Results for films with (110) faces: electron affinity, ionisation energy and minimum direct gap

The table lists the electron affinity, ionisation energy and minimum direct gap of 20 films with (110) faces, calculated with PBE0@PBE in GPAW. The crystal structures were relaxed beforehand with PBEsol.

\begin{tabular}{lrrrrr}
\hline
crystal & crystal structure & film & electron affinity (eV) & ionisation energy (eV) & minimum direct gap (eV) \\
\hline
K2SiF6(110) & Fm-3m & 11.5 Å & 0.809 & 10.567 & 9.76 \\
HfSiO4(110) & I4\_1/amd & 9.3 Å & 2.509 & 9.569 & 7.06 \\
BaZnF4(110) & Cmc2\_1 & 4.0 Å & 1.174 & 9.263 & 8.14 \\
Si2N2O(110) & Cmc2\_1 & 4.7 Å & 2.532 & 8.135 & 5.81 \\
SiS2(110) & I-42d & 13.3 Å & 3.627 & 7.890 & 4.34 \\
CdS(110) & zinc blende & 4.2 Å & 3.216 & 6.982 & 3.77 \\
In2Se3(110) & Imm2 & 11.6 Å & 4.194 & 6.832 & 2.68 \\
ZrHfO4(110) & I4\_1/a & 5.4 Å & 1.326 & 6.819 & 5.49 \\
ZnSe(110) & zinc blende & 12.0 Å & 3.284 & 6.747 & 3.46 \\
MgSiN2(110) & I-42d & 6.5 Å & 2.151 & 6.532 & 4.72 \\
RbBr(110) & CsCl type & 8.6 Å & 0.964 & 6.469 & 5.51 \\
NaC(110) & I4\_1/acd & 11.8 Å & 1.083 & 6.263 & 5.18 \\
GaP(110) & zinc blende & 5.8 Å & 4.507 & 6.158 & 2.22 \\
Mg2CdO3(110) & I4/mmm & 6.7 Å & 2.550 & 6.113 & 4.49 \\
CdTe(110) & zinc blende & 6.9 Å & 3.115 & 6.057 & 2.94 \\
InP(110) & – & 8 Å, P at the surface & 3.325 & 5.973 & 2.65 \\
In2AsP(110) & – & 9 Å, P at the surface & 3.691 & 5.822 & 2.13 \\
GaAlN2(110) & P4/mmm & 18.6 Å & 2.801 & 5.506 & 3.32 \\
GaInP2(110) & Pmn2\_1 & 3.6 Å & 3.875 & 5.362 & 1.55 \\
C(110) & diamond & 3.8 Å, H-capped & 0.613 & 4.849 & 4.24 \\
\hline
\end{tabular}

The highest ionisation energy belongs to K2SiF6(110), at 10.567 eV. The lowest ionisation energy belongs to C(110), at 4.849 eV. Crystals with a larger minimum direct gap tend to have a higher ionisation energy as well, though not without exception. Not every pair follows the tendency. Mg2CdO3(110) has the larger minimum direct gap (4.49 eV, compared with 2.68 eV for In2Se3(110)), yet its ionisation energy is lower (6.113 eV, compared with 6.832 eV). Averaged over the 5 crystals that contain silicon, the ionisation energy comes to 8.539 eV, compared with 6.348 eV for the rest.